# Calculated elastic constant C44 and elastic constant C12 of crystals that contain rhodium

In the table below, 10 crystals that contain rhodium are listed together with their elastic constant C44 and elastic constant C12, which were calculated with r2SCAN using the unnamed code.

| crystal | structure | C44 (GPa) | C12 (GPa) |
|---|---|---|---|
| Al2RhIr | P4/mmm | 132.0 | 167.0 |
| V6CoRh | Pm-3 | 95.7 | 126.3 |
| TaCo2Rh | P4/mmm | 193.4 | 213.2 |
| YRh | CsCl type | 37.9 | 93.8 |
| ScRh | CsCl type | 57.6 | 110.7 |
| LiSc2Rh | Heusler | 20.8 | 62.2 |
| LiRhO2 | R-3m | 40.5 | 121.9 |
| Al2FeRh | Heusler | 137.0 | 126.3 |
| ThRh3 | Cu3Au type | 85.3 | 137.0 |
| Ni2Rh7 | P-31m | 111.2 | 164.9 |

The lowest elastic constant C12 is obtained for LiSc2Rh, with 62.2 GPa, and the highest for TaCo2Rh, with 213.2 GPa. Crystals with a higher elastic constant C12 mostly have a higher elastic constant C44 as well. An exception is found in Ni2Rh7 and Al2FeRh: Ni2Rh7 has the higher elastic constant C12 of the two (164.9 GPa against 126.3 GPa), yet its elastic constant C44 is lower than that of Al2FeRh (111.2 GPa against 137.0 GPa).